We calculated the band gap and ionisation energy of 16 films that contain zinc with PBEsol, using GPAW 26.7.0. The values are collected below. The geometries used here were relaxed with PBE in a separate step.

\begin{tabular}{lrrrr}
\hline
crystal & crystal structure & film & band gap (eV) & ionisation energy (eV) \\
\hline
NaZnSb(100) & – & 9 Å, Zn at the surface & 0.2 & 3.541 \\
ZnHg2Se2S(010) & Cm & 8.5 Å & 1.0 & 5.633 \\
ZnO(10-10) & wurtzite & 8.5 Å & 1.0 & 5.905 \\
Zn3Te2S(010) & Cm & 18.9 Å & 1.1 & 5.162 \\
ZnCdO2(11-20) & P3m1 & 5.2 Å & 1.1 & 5.897 \\
HgZnTe2(11-20) & P3m1 & 6.8 Å & 1.4 & 5.401 \\
ZnSe(10-10) & wurtzite & 14.0 Å & 1.5 & 5.760 \\
ZnGeN2(010) & Pna2\_1 & 9.7 Å & 1.5 & 6.054 \\
ZnCdTe2(11-20) & R3m & 6.8 Å & 1.6 & 5.318 \\
MgZnTe2(11-20) & P3m1 & 13.4 Å & 1.8 & 5.556 \\
MgZn2Te3(11-20) & P3m1 & 8.9 Å & 1.9 & 5.471 \\
ZnCdSeS(11-20) & P3m1 & 6.1 Å & 1.9 & 5.975 \\
ZnCdSe2(11-20) & P3m1 & 4.2 Å & 2.3 & 6.039 \\
Zn3Be3Se2S4(010) & Cm & 5.6 Å & 2.6 & 6.273 \\
ZnBeO2(110) & I-42d & 4.6 Å & 2.7 & 6.280 \\
ZnSO4(100) & I-4 & 10.0 Å & 4.3 & 8.067 \\
\hline
\end{tabular}

At the two ends of the ionisation energy range are ZnSO4(100), with 8.067 eV, and NaZnSb(100), with 3.541 eV. There is a general tendency for the ionisation energy to be higher in crystals where the band gap is larger. ZnCdTe2(11-20) and ZnO(10-10) break the pattern. ZnCdTe2(11-20) has the larger band gap, 1.6 eV to 1.0 eV, but its ionisation energy is lower, 5.318 eV to 5.905 eV. The mean ionisation energy is 6.537 eV for the 4 crystals that contain oxygen and 5.515 eV for all others.